Calculations with PBEsol in VASP provided the maximum atomic spin moment and density of states near the Fermi level of the 10 point defects in crystals that contain copper listed here.

```json
[
  {"crystal": "TiTaCo8Cu2", "crystal structure": "R3m", "defect": "12.5% Au", "max. spin moment of an atom (μB)": 1.07, "DOS within 0.4 eV of the Fermi level (states/eV per atom)": 1.143},
  {"crystal": "Co9Cu5", "crystal structure": "P3m1", "defect": "11.1% Fe", "max. spin moment of an atom (μB)": 2.25, "DOS within 0.4 eV of the Fermi level (states/eV per atom)": 0.864},
  {"crystal": "NbFeCo3Cu3", "crystal structure": "P-4m2", "defect": "8.33% Zn", "max. spin moment of an atom (μB)": 2.79, "DOS within 0.4 eV of the Fermi level (states/eV per atom)": 0.810},
  {"crystal": "Co4Cu3", "crystal structure": "P3m1", "defect": "4.17% Ni", "max. spin moment of an atom (μB)": 1.58, "DOS within 0.4 eV of the Fermi level (states/eV per atom)": 0.803},
  {"crystal": "CoCuAg", "crystal structure": "P3m1", "defect": "11.1% Mn", "max. spin moment of an atom (μB)": 3.58, "DOS within 0.4 eV of the Fermi level (states/eV per atom)": 0.786},
  {"crystal": "CoCu3", "crystal structure": "Cmcm", "defect": "16.7% Au", "max. spin moment of an atom (μB)": 1.65, "DOS within 0.4 eV of the Fermi level (states/eV per atom)": 0.730},
  {"crystal": "Mn3CuAs2", "crystal structure": "P4mm", "defect": "12.5% P", "max. spin moment of an atom (μB)": 3.13, "DOS within 0.4 eV of the Fermi level (states/eV per atom)": 0.627},
  {"crystal": "Al2CuRu", "crystal structure": "Cmme", "defect": "Co-doped, cell of 32 atoms", "max. spin moment of an atom (μB)": 1.03, "DOS within 0.4 eV of the Fermi level (states/eV per atom)": 0.537},
  {"crystal": "Al2CuO4", "crystal structure": "spinel", "defect": "Ag-doped, cell of 28 atoms", "max. spin moment of an atom (μB)": 0.69, "DOS within 0.4 eV of the Fermi level (states/eV per atom)": 0.499},
  {"crystal": "Al4CoCu2Ir", "crystal structure": "Cmm2", "defect": "Co-on-Al antisite (site 2 of 3), cell of 32 atoms", "max. spin moment of an atom (μB)": 1.78, "DOS within 0.4 eV of the Fermi level (states/eV per atom)": 0.302}
]
```

Of the crystals listed, CoCuAg with 11.1% Mn has the largest maximum atomic spin moment (3.58 μB) and Ag-doped Al2CuO4 the smallest (0.69 μB). A plot of the density of states near the Fermi level against the maximum atomic spin moment would show no clear trend for this set.